Band gap, minimum optical phonon frequency and maximum zone-centre phonon frequency without LO shift of crystals that contain calcium

For 6 crystals that contain calcium, the band gap, minimum optical phonon frequency and maximum zone-centre phonon frequency without LO shift were calculated with BEEF-vdW in VASP, and the results are collected in the table.

```
crystal    structure  band gap (eV)  min. optical phonon at Γ (cm⁻¹)  max. phonon at Γ, no LO shift (cm⁻¹)
Ca3InO         Pm-3m          0.000                              105                                 254.7
CaZrN2          R-3m          0.576                              102                                 591.2
CaBiAsO6        P312          1.463                              103                                 611.8
Ca2SiO4       I4/mmm          4.505                              185                                 683.1
Ca2NbAlO6      Fm-3m          3.040                             −186                                 859.5
Ca2ScTaO6      Fm-3m          3.236                             −216                                 877.2
```

The largest band gap in the table belongs to Ca2SiO4 (4.505 eV), the smallest to Ca3InO (0.000 eV). As a rule, the crystals with the higher maximum zone-centre phonon frequency without LO shift are also those whose band gap is larger. Ca2NbAlO6 and Ca2SiO4 go against this tendency. The maximum zone-centre phonon frequency without LO shift of Ca2NbAlO6 is higher (859.5 cm⁻¹ against 683.1 cm⁻¹), while its band gap is smaller: 3.040 eV against 4.505 eV.

Imaginary phonon frequencies appear in the table as negative values. Wherever they occur, the structure in its present form is not stable.